The elastic constant C11 and volume per atom in the following table are calculated values. They were obtained with MACE-MPA-0 in MACE for 14 crystals that contain yttrium. The mean atomic mass in the table is not a result of the calculations. It follows directly from the chemical formula.

```json
[
  {"crystal": "NaYBiI", "structure": "P4/mmm", "C11 (GPa)": 67.44, "volume per atom (Å³)": 32.92, "mean atomic mass (u)": 112},
  {"crystal": "YAlP2", "structure": "P3m1", "C11 (GPa)": 81.16, "volume per atom (Å³)": 25.39, "mean atomic mass (u)": 44},
  {"crystal": "YIn3", "structure": "Cu3Au type", "C11 (GPa)": 88.90, "volume per atom (Å³)": 25.13, "mean atomic mass (u)": 108},
  {"crystal": "LiYTeO", "structure": "P3m1", "C11 (GPa)": 85.89, "volume per atom (Å³)": 21.20, "mean atomic mass (u)": 60},
  {"crystal": "Y2SeO2", "structure": "P-3m1", "C11 (GPa)": 153.30, "volume per atom (Å³)": 17.65, "mean atomic mass (u)": 58},
  {"crystal": "EuYAl6Ru4", "structure": "P6/mmm", "C11 (GPa)": 163.06, "volume per atom (Å³)": 17.54, "mean atomic mass (u)": 67},
  {"crystal": "Y2GaInO6", "structure": "P-3m1", "C11 (GPa)": 191.15, "volume per atom (Å³)": 14.51, "mean atomic mass (u)": 46},
  {"crystal": "Y2PdO4", "structure": "I4/mmm", "C11 (GPa)": 305.32, "volume per atom (Å³)": 13.40, "mean atomic mass (u)": 50},
  {"crystal": "YSc2InN4", "structure": "I-4m2", "C11 (GPa)": 342.85, "volume per atom (Å³)": 12.71, "mean atomic mass (u)": 44},
  {"crystal": "YGaN2", "structure": "R-3m", "C11 (GPa)": 244.18, "volume per atom (Å³)": 12.18, "mean atomic mass (u)": 47},
  {"crystal": "LaYGa2O6", "structure": "P4/mmm", "C11 (GPa)": 305.87, "volume per atom (Å³)": 11.66, "mean atomic mass (u)": 46},
  {"crystal": "YScTi2O6", "structure": "P3m1", "C11 (GPa)": 214.29, "volume per atom (Å³)": 11.07, "mean atomic mass (u)": 33},
  {"crystal": "LaYAl2O6", "structure": "Fm-3m", "C11 (GPa)": 341.81, "volume per atom (Å³)": 10.71, "mean atomic mass (u)": 38},
  {"crystal": "YTiAl2O6", "structure": "R3", "C11 (GPa)": 325.55, "volume per atom (Å³)": 10.43, "mean atomic mass (u)": 29}
]
```

The elastic constant C11 ranges from 67.44 GPa for NaYBiI to 342.85 GPa for YSc2InN4. In most cases, the crystals whose elastic constant C11 is higher are those whose volume per atom is smaller. Not every pair fits. Take YSc2InN4 (elastic constant C11 342.85 GPa, volume per atom 12.71 Å³) and YScTi2O6 (elastic constant C11 214.29 GPa, volume per atom 11.07 Å³): YSc2InN4 has the higher elastic constant C11, yet its volume per atom is larger.